I calculated the ionisation energy and band gap of 7 single layers with r2SCAN, using GPAW 26.7.0, and collect the results in the table below. All calculations start from structures that I relaxed previously with PBEsol.

```
crystal,ionisation energy (eV),band gap (eV)
GeSn3O4,5.745,3.18
GeS,4.690,1.54
ZrMo2O8,9.196,3.67
PbO,4.889,3.11
TiCdBr6,7.346,1.78
SnSe,4.266,1.00
MoS2,6.146,1.91
```

The ionisation energy and the band gap broadly go together in this table. A higher ionisation energy usually comes with a larger band gap. An exception is TiCdBr6: its ionisation energy of 7.346 eV is higher than that of GeSn3O4 (5.745 eV), but its band gap is smaller, 1.78 eV compared with 3.18 eV. Averaged over the 3 crystals that contain oxygen, the band gap is 3.32 eV. For the other crystals the mean is 1.56 eV.